Below are calculated densities of states near the Fermi level for 8 crystals that contain mercury. The method throughout is PBE, and the code is Quantum ESPRESSO 7.5. Before these calculations, all structures had been relaxed with PBEsol. Unlike the other columns, the mean atomic mass is simply worked out from the formula.

| crystal | mean atomic mass (u) | DOS within 0.2 eV of the Fermi level (states/eV per atom) |
|---|---|---|
| MnHg (CsCl type) | 127.76 | 0.84 |
| HgCdTe2 (P4/mmm) | 142.05 | 0.45 |
| Ni4Hg3Si3 (Pm) | 92.08 | 0.29 |
| LiHg3O2 (R-3m) | 106.78 | 0.24 |
| SrHg2CO (P3m1) | 103.36 | 0.23 |
| Ba2CdHgO4 (P4/mmm) | 81.46 | 0.15 |
| NaAgHgO2 (I4mm) | 72.69 | 0.11 |
| Ba2CuHgO4 (P4/mmm) | 75.35 | 0.09 |

Crystals with a higher mean atomic mass tend to have a higher density of states near the Fermi level as well, though this is a tendency and not a strict rule. An exception to watch for is HgCdTe2. Its mean atomic mass of 142.05 u is above the 127.76 u of MnHg, and still its density of states near the Fermi level (0.45 states/eV per atom) is lower than that of MnHg (0.84 states/eV per atom). Averaged over the 5 crystals that contain oxygen, the density of states near the Fermi level is 0.16 states/eV per atom, compared with 0.53 states/eV per atom for the remaining ones.